### Band gaps of crystals that contain indium

Using Quantum ESPRESSO at the PBE level, we obtained the band gaps of 11 crystals that contain indium, as listed below. Mean atomic masses were taken from the formulas and are not results of the calculations.

| crystal | structure | band gap (eV) | mean atomic mass (u) |
|---|---|---|---|
| Sc6Ga2InN9 | P-31m | 0.949 | 36.11 |
| Al3GaIn4O12 | R3 | 2.084 | 40.10 |
| Al3Ga2In3N8 | P3m1 | 0.520 | 42.31 |
| LuGa2InO6 | R3 | 2.249 | 52.52 |
| Al3GaInAs3P2 | Cm | 1.314 | 55.22 |
| In5AsP4 | Imm2 | 0.179 | 77.29 |
| Ga3In2As5 | R3m | 0.000 | 81.34 |
| In6BAs7 | R3m | 0.000 | 87.44 |
| GaIn5As6 | P3m1 | 0.000 | 91.11 |
| In4SbAs3 | Pmm2 | 0.000 | 100.73 |
| InAg9BiSb | P3m1 | 0.000 | 118.03 |

- Separating the 7 crystals that contain gallium from the rest gives mean band gaps of 1.017 eV and 0.045 eV, respectively.
- There is a clear tendency for the mean atomic mass to be lower in crystals whose band gap is larger.
- One departure from this trend involves LuGa2InO6 and Sc6Ga2InN9: although the band gap of LuGa2InO6 is larger (2.249 eV versus 0.949 eV), its mean atomic mass, 52.52 u, is higher than that of Sc6Ga2InN9, 36.11 u.
- A further exception is Al3GaInAs3P2 compared with Al3Ga2In3N8: its band gap is larger (1.314 eV against 0.520 eV), yet its mean atomic mass is higher (55.22 u against 42.31 u).